The net spin moment per atom and mean nearest-neighbour distance of 9 films that contain palladium are listed in the table below. All values were calculated at the PBE level with VASP.

```
crystal        crystal structure                     film  net moment per atom (μB)  mean nearest-neighbour distance (Å)
FePd(11-20)                 R-3m                    9.5 Å                     1.630                               2.5734
Ni5Pd(100)                  C2/m                   12.4 Å                     0.635                               2.4929
Pd2Pt2Ru(100)                  –   8 Å, Ru at the surface                     0.370                               2.6492
Ni2Pd7(110)                    –  12 Å, Ni at the surface                     0.483                               2.5950
Ni2Pd(101)                I4/mmm                    5.2 Å                     0.608                               2.4606
Co2Pd(10-10)           CdI2 type                    6.8 Å                     1.314                               2.4272
Fe2CoPd(110)              P4/mmm                    3.9 Å                     2.031                               2.4040
Co2Pd7(110)                    –  12 Å, Co at the surface                     0.754                               2.5921
Co2PdPt(110)                Pmmm                    6.5 Å                     1.186                               2.5850
```

Crystals with a larger mean nearest-neighbour distance tend to have a smaller net spin moment per atom. An exception is found for Co2PdPt(110) and Ni2Pd(101). The mean nearest-neighbour distance of Co2PdPt(110) is larger (2.5850 Å against 2.4606 Å), yet its net spin moment per atom is larger (1.186 μB against 0.608 μB). The largest net spin moment per atom in the table is found for Fe2CoPd(110) (2.031 μB), and the smallest for Pd2Pt2Ru(100) (0.370 μB).